**Defect formation energy, maximum shift of a host atom and density of states near the Fermi level of point defects in crystals that contain sulfur**

The table covers 8 point defects in crystals that contain sulfur. Its columns give the defect formation energy, maximum shift of a host atom and density of states near the Fermi level, computed with r2SCAN+D3(BJ) in the unnamed plane-wave code.

| crystal | crystal structure | defect | defect formation energy (eV) | max. shift of a host atom (Å) | DOS within 0.4 eV of the Fermi level (states/eV per atom) |
|---|---|---|---|---|---|
| Hf2TeSeS2 | P3m1 | Te interstitial, cell of 25 atoms | 2.8 | 1.37 | 0.1 |
| Ta2WMoS8 | Cm | Ta vacancy (site 1 of 2), cell of 23 atoms | 6.3 | 0.66 | 0.4 |
| Zr3PtTe4S4 | Pm | Pt-on-Zr antisite (site 1 of 3), cell of 24 atoms | 3.7 | 0.39 | 0.2 |
| Sc3S2 | R-3m | Ar interstitial, cell of 36 atoms | 3.8 | 0.16 | 0.6 |
| ReMo3TeS7 | P3m1 | S vacancy (site 6 of 7), cell of 35 atoms | 3.3 | 0.08 | 0.2 |
| NbWSeS3 | Cm | Nb-on-W antisite (next to 3 S and 3 Se), cell of 24 atoms | −0.9 | 0.07 | 0.5 |
| Hf2TeSe2S | P3m1 | Se-on-Te antisite, cell of 24 atoms | −0.9 | 0.04 | 0.1 |
| Hf3TaSe6S2 | P2/m | Se-on-S antisite, cell of 36 atoms | 0.5 | 0.03 | 0.3 |

4 crystals in the table contain selenium. Their mean defect formation energy is 0.4 eV. The rest average 4.3 eV. Here defect formation energy and maximum shift of a host atom mostly rise together. A higher defect formation energy usually comes with a larger maximum shift of a host atom. Compare the Ar interstitial in Sc3S2 and the Te interstitial in Hf2TeSeS2. The Ar interstitial in Sc3S2 has the higher defect formation energy, 3.8 eV against 2.8 eV. But its maximum shift of a host atom, 0.16 Å, is smaller than the 1.37 Å of the Te interstitial in Hf2TeSeS2. All defects here are neutral. Atoms are exchanged with the pure elements when computing their energies.